**Point defects in crystals that contain boron: maximum atomic spin moment and gap between filled and empty levels**

Below are maximum atomic spin moment and gap between filled and empty levels of 7 point defects in crystals that contain boron, calculated with r2SCAN using GPAW 26.7.0.

| crystal | crystal structure | defect | max. spin moment of an atom (μB) | gap between filled and empty levels (eV) |
|---|---|---|---|---|
| FeBO3 | R-3c | Sn-doped, cell of 40 atoms | 4.10 | 0.000 |
| BPO4 | I-4 | B-on-P antisite, cell of 30 atoms | 0.31 | 1.499 |
| B6P | R-3m | P vacancy, cell of 27 atoms | 0.28 | 0.427 |
| Al2BP3 | P3m1 | B vacancy, cell of 23 atoms | 0.20 | 0.475 |
| BP | zinc blende | O-doped, cell of 54 atoms | 0.12 | 0.125 |
| AlBN2 | P-4m2 | Pb-doped, cell of 32 atoms | 0.12 | 0.594 |
| Al5B2P7 | Imm2 | P vacancy (next to 2 B), cell of 27 atoms | 0.07 | 0.000 |

Maximum atomic spin moment does not follow gap between filled and empty levels in any clear way here.